# Calculated effective electron mass, maximum zone-centre phonon frequency without LO shift and electronic permittivity of crystals of space group Fm-3m

Here you find 9 crystals of space group Fm-3m with their effective electron mass, maximum zone-centre phonon frequency without LO shift and electronic permittivity, each calculated with PBE in VASP.

```
crystal,electron mass (mₑ),"max. phonon at Γ, no LO shift (cm⁻¹)",electronic relative permittivity
Sr2TiPbO6,0.37,758.26,5.700
Ba2ZrTiO6,0.64,739.65,5.656
Ca2TiPbO6,0.38,803.54,5.588
Ba2ZrHfO6,0.49,780.42,4.760
Ba2ZrSnO6,0.45,731.29,4.633
Sr2AlSbO6,0.28,780.13,4.000
Tl2SnCl6,0.55,288.80,3.513
Rb2PdCl6,0.86,322.63,3.364
RbKCa2F6,0.54,463.24,2.074
```

The effective electron mass ranges from 0.28 mₑ for Sr2AlSbO6 up to 0.86 mₑ for Rb2PdCl6. Sort the table by maximum zone-centre phonon frequency without LO shift, and the effective electron mass mostly decreases along it. Ba2ZrTiO6 does not fit this tendency: its maximum zone-centre phonon frequency without LO shift is higher than that of RbKCa2F6 (739.65 cm⁻¹ against 463.24 cm⁻¹), yet its effective electron mass is larger, 0.64 mₑ against 0.54 mₑ. If you average the effective electron mass over the 6 crystals that contain oxygen, you get 0.43 mₑ. For the remaining crystals you get 0.65 mₑ.